Calculations with PET-MAD-S 1.6 in UPET give the longitudinal speed of sound and bulk modulus of the 6 crystals of space group Pm listed here.

\begin{tabular}{lrr}
\hline
crystal & longitudinal speed of sound (km/s) & bulk modulus (GPa) \\
\hline
Cs3RbBa4I12 & 2.095 & 11.6 \\
Ga4Sb2AsP & 4.557 & 58.2 \\
Zr3Ta5Si8 & 5.899 & 177.0 \\
Ti3VB4 & 9.181 & 181.1 \\
ScAlGa2N4 & 7.888 & 178.0 \\
In3Ag3PbSb & 2.910 & 54.8 \\
\hline
\end{tabular}

Among these crystals, the bulk modulus is highest for Ti3VB4 and lowest for Cs3RbBa4I12, at 181.1 GPa and 11.6 GPa respectively. Sorted by bulk modulus, the crystals stand in exactly the same order as when sorted by longitudinal speed of sound.